The maximum atomic spin moment, maximum shift of a host atom and gap between filled and empty levels of 9 tantalum vacancies were calculated with r2SCAN. The program was VASP 6.6.1. The results are in the table.

```
crystal   crystal structure                                      defect  max. spin moment of an atom (μB)  max. shift of a host atom (Å)  gap between filled and empty levels (eV)
K2TaNbO6              Fm-3m                Ta vacancy, cell of 39 atoms                              0.52                          0.124                                     0.000
TaCu3Se4              P-43m                Ta vacancy, cell of 31 atoms                              0.12                          0.143                                     0.000
KTaO3      cubic perovskite                Ta vacancy, cell of 34 atoms                              0.57                          0.171                                     0.000
TaCu3S4               P-43m                Ta vacancy, cell of 31 atoms                              0.12                          0.203                                     0.000
LuTaO4                 P2/c                Ta vacancy, cell of 23 atoms                              0.96                          0.225                                     0.098
YScTa2O8                 P2  Ta vacancy (site 2 of 2), cell of 23 atoms                              1.22                          0.641                                     0.968
TaAgO3                 R-3c                Ta vacancy, cell of 39 atoms                              0.36                          1.007                                     0.100
Ta3NbO10                 P1  Ta vacancy (site 1 of 3), cell of 27 atoms                              0.43                          1.702                                     1.954
Ta2O5                  C2/c                Ta vacancy, cell of 27 atoms                              0.38                          1.734                                     1.629
```

The Ta vacancy in Ta2O5 has the largest maximum shift of a host atom in the table, 1.734 Å. The smallest maximum shift of a host atom belongs to the Ta vacancy in K2TaNbO6, with 0.124 Å. As a rule, the gap between filled and empty levels is larger in the crystals whose maximum shift of a host atom is larger. The rule is not strict. The trend fails for the Ta vacancy in TaAgO3 and the Ta vacancy in YScTa2O8. Their maximum shift of a host atom values are 1.007 Å and 0.641 Å. Their gap between filled and empty levels values are 0.100 eV and 0.968 eV. The gap between filled and empty levels of the Ta vacancy in TaAgO3 is smaller, although its maximum shift of a host atom is larger.